The table below lists minimum optical phonon frequency, formation energy and maximum zone-centre phonon frequency without LO shift for 12 crystals that contain silver, calculated with PET-MAD-S 1.6 in UPET 0.3.1. The mean atomic mass needs no calculation, since it follows from the formula of each crystal.

| crystal | structure | min. optical phonon at Γ (cm⁻¹) | formation energy (eV/atom) | mean atomic mass (u) | max. phonon at Γ, no LO shift (cm⁻¹) |
|---|---|---|---|---|---|
| InAgAu2 | F-43m | 77.6 | -0.063 | 154.2 | 122 |
| AgIrRuMo | P3m1 | 53.6 | 0.195 | 124.3 | 222 |
| AgAuSn | R3m | 61.2 | 0.087 | 141.2 | 144 |
| AgGaS2 | I-42d | 40.3 | -0.659 | 60.4 | 345 |
| Ag2HN | R3m | -319.7 | 0.643 | 57.7 | 3237 |
| GaAgTeSe | P3m1 | 34.6 | -0.357 | 96.0 | 277 |
| LiAg2Pb | Heusler | 68.3 | -0.091 | 107.5 | 227 |
| InCu2Ag | P3m1 | 12.6 | 0.063 | 87.4 | 184 |
| CsRbInAgF6 | F-43m | -39.7 | -2.643 | 55.5 | 507 |
| Hf2Ag | I4/mmm | 113.1 | -0.099 | 155.0 | 154 |
| Hf4CuAg | C2/m | 26.1 | -0.110 | 147.6 | 170 |
| Ag3Au2Pd3 | P4mm | 71.1 | -0.073 | 129.6 | 183 |

The highest minimum optical phonon frequency in the table belongs to Hf2Ag (113.1 cm⁻¹), the lowest to Ag2HN (-319.7 cm⁻¹). On the whole, the minimum optical phonon frequency rises with the mean atomic mass: where the mean atomic mass is higher, the minimum optical phonon frequency is mostly higher too. For Hf4CuAg and LiAg2Pb the order is different: Hf4CuAg has the higher mean atomic mass (147.6 u versus 107.5 u), while its minimum optical phonon frequency (26.1 cm⁻¹) is lower than that of LiAg2Pb (68.3 cm⁻¹).

When the table shows a phonon frequency below zero, it should be read as imaginary. That points to a structure that is not stable as it stands in this form.